For this report, 14 crystals of three elements were studied. Their volume per atom and density, as calculated with PBE in VASP 6.6.1, are shown in the table.

| crystal | structure | volume per atom (Å³) | density (g/cm³) |
|---|---|---|---|
| Mg3SnO | Pm-3m | 16.82 | 4.10 |
| PtMoGe4 | P2_1/m | 17.05 | 9.44 |
| Mg3CdS4 | P4/mmm | 18.69 | 3.48 |
| CrGaPd3 | cubic perovskite | 19.29 | 7.59 |
| TaPSe4 | F-43m | 19.67 | 7.43 |
| TiCuCl2 | P-3m1 | 20.03 | 3.78 |
| Sb2As2C | Immm | 22.54 | 5.97 |
| Zr2TeSe | R-3m | 23.45 | 6.89 |
| PbTeS4 | P-3m1 | 27.23 | 4.71 |
| TiNbTe3 | cubic perovskite | 28.54 | 6.09 |
| YTl4P | P6/mmm | 29.17 | 8.89 |
| BaCa2P2 | P-3m1 | 31.00 | 2.99 |
| NaBI4 | P4/mmm | 35.03 | 4.28 |
| BaY3Si | Pm-3m | 35.56 | 4.04 |

Comparing the density with the volume per atom does not show a clear pattern in this table. To obtain the density, the mean atomic mass in u is divided by the volume per atom in Å³, and the quotient is multiplied by 1.6605 to give g/cm³. The volume per atom of Mg3SnO is 16.82 Å³ and that of BaY3Si is 35.56 Å³, a clear difference, even though their density is nearly the same (4.10 g/cm³ and 4.04 g/cm³).

The volumes from PBE are usually slightly above the measured ones, so the calculated densities are slightly below them.